## Computed density of states near the Fermi level and work function of films with (110) faces that contain copper

Below are rSCAN values of density of states near the Fermi level and work function for 6 films with (110) faces that contain copper, obtained with GPAW. All crystal structures had been relaxed with PBE prior to these calculations.

| crystal | crystal structure | film | DOS within 0.2 eV of the Fermi level (states/eV per atom) | work function (eV) |
|---|---|---|---|---|
| YSc2Cu3(110) | – | 7 Å, Sc at the surface | 0.935 | 3.595 |
| ZnCu(110) | – | 8 Å, Cu at the surface | 0.343 | 4.768 |
| ZnCu4(110) | I4/m | 8.2 Å | 0.309 | 4.360 |
| YCu(110) | – | 7 Å, Y at the surface | 0.820 | 3.368 |
| Li2CuGe(110) | F-43m | 8.5 Å | 0.373 | 4.100 |
| Zn2CuAg(110) | – | 8 Å, Ag at the surface | 0.362 | 4.602 |

The density of states near the Fermi level ranges from 0.309 states/eV per atom for ZnCu4(110) to 0.935 states/eV per atom for YSc2Cu3(110). A larger work function tends to go with a lower density of states near the Fermi level. The trend does not hold for YSc2Cu3(110) and YCu(110): with a larger work function (3.595 eV against 3.368 eV), YSc2Cu3(110) has a higher density of states near the Fermi level (0.935 states/eV per atom against 0.820 states/eV per atom).